This exercise uses calculated data for 7 crystals of space group R3 that contain molybdenum. The table gives Young's modulus and lattice parameter a, obtained with MACE-MPA-0 in MACE.

```
crystal     Young's modulus (GPa)  a (Å)
WMoN2                         575   4.88
Cr3MoSi4                      265   6.68
Nb3AlCuMo3                    222   7.13
Co3MoGe4                      199   6.70
Nb3CoAgMo3                    174   7.12
Mn3MoGe4                      166   6.84
Ti3MoGe4                      131   7.17
```

For Ti3MoGe4 the lattice parameter a is 7.17 Å, the largest value in the table. For WMoN2 it is 4.88 Å, the smallest value. A tendency appears when we sort by the lattice parameter a. As the lattice parameter a becomes larger, the Young's modulus mostly becomes lower. Nb3AlCuMo3 and Mn3MoGe4 run against this tendency. Although Nb3AlCuMo3 has the larger lattice parameter a (7.13 Å, compared with 6.84 Å for Mn3MoGe4), its Young's modulus of 222 GPa is higher than the 166 GPa of Mn3MoGe4.